**Crystals of three elements, calculated density, formation energy and mean nearest-neighbour distance**

This table holds calculated density, formation energy and mean nearest-neighbour distance for 11 crystals of three elements. The method is PBE, and the program is SIESTA.

\begin{tabular}{lrrr}
\hline
crystal & density (g/cm³) & formation energy (eV/atom) & mean nearest-neighbour distance (Å) \\
\hline
K2AuF4 (C2/m) & 4.543 & -2.0397 & 2.36 \\
MnInO3 (R3m) & 5.941 & -1.6470 & 2.01 \\
BaAlAg2 (R-3m) & 5.768 & -0.2877 & 2.91 \\
CaCrCl5 (C2/c) & 2.644 & -1.8258 & 2.40 \\
SrAl2Ga2 (C2/m) & 4.205 & -0.3681 & 2.78 \\
La2MgIn9 (P-3m1) & 6.753 & -0.3063 & 3.32 \\
Mg2TeS (P3m1) & 2.982 & -1.0983 & 2.58 \\
TaW12Mo (P-1) & 18.097 & -0.0377 & 2.75 \\
Mg4SiGe (P4/mmm) & 2.480 & -0.2034 & 2.78 \\
YAsO4 (I4\_1/amd) & 4.618 & -2.2560 & 1.83 \\
CoPdSi2 (P4mm) & 7.117 & -0.4266 & 2.36 \\
\hline
\end{tabular}

By and large, the crystals with the higher formation energy are also those with the larger mean nearest-neighbour distance. Compare TaW12Mo with La2MgIn9. With -0.0377 eV/atom, TaW12Mo has the higher formation energy (against -0.3063 eV/atom), yet its mean nearest-neighbour distance of 2.75 Å is smaller than the 3.32 Å of La2MgIn9. Of all entries, La2MgIn9 has the largest mean nearest-neighbour distance (3.32 Å) and YAsO4 the smallest (1.83 Å).